## Calculated densities of states near the Fermi level of crystals that contain aluminium

For 9 crystals that contain aluminium, the densities of states near the Fermi level were calculated with LDA, using CP2K 2026.2. The results are gathered in the table below. Before these calculations, the structures had been relaxed with another method, PBE. We should keep in mind that the mean atomic mass is taken from the formula. It is not a calculated result.

<table>
<tr><th>crystal</th><th>mean atomic mass (u)</th><th>DOS within 0.2 eV of the Fermi level (states/eV per atom)</th></tr>
<tr><td>Al4Ni (R-3m)</td><td>33.3</td><td>0.385</td></tr>
<tr><td>Al2Cu (Immm)</td><td>39.2</td><td>0.350</td></tr>
<tr><td>TiAl3Ni2 (P-3m1)</td><td>41.0</td><td>0.826</td></tr>
<tr><td>Mn2Al4GaNi (Pmmm)</td><td>43.3</td><td>0.462</td></tr>
<tr><td>Ti4AlInO2 (P-6m2)</td><td>45.7</td><td>0.668</td></tr>
<tr><td>Mn2Al2GaGe (P4mm)</td><td>51.0</td><td>0.362</td></tr>
<tr><td>Ti2Al2Cu3Ag (Pm)</td><td>56.0</td><td>0.778</td></tr>
<tr><td>Mo2AlC (P6_3/mmc)</td><td>57.7</td><td>0.510</td></tr>
<tr><td>AlAg (R-3m)</td><td>67.4</td><td>0.291</td></tr>
</table>

The density of states near the Fermi level of TiAl3Ni2, 0.826 states/eV per atom, is the highest in the table, while that of AlAg, 0.291 states/eV per atom, is the lowest. No clear connection between the density of states near the Fermi level and the mean atomic mass can be seen among the crystals listed.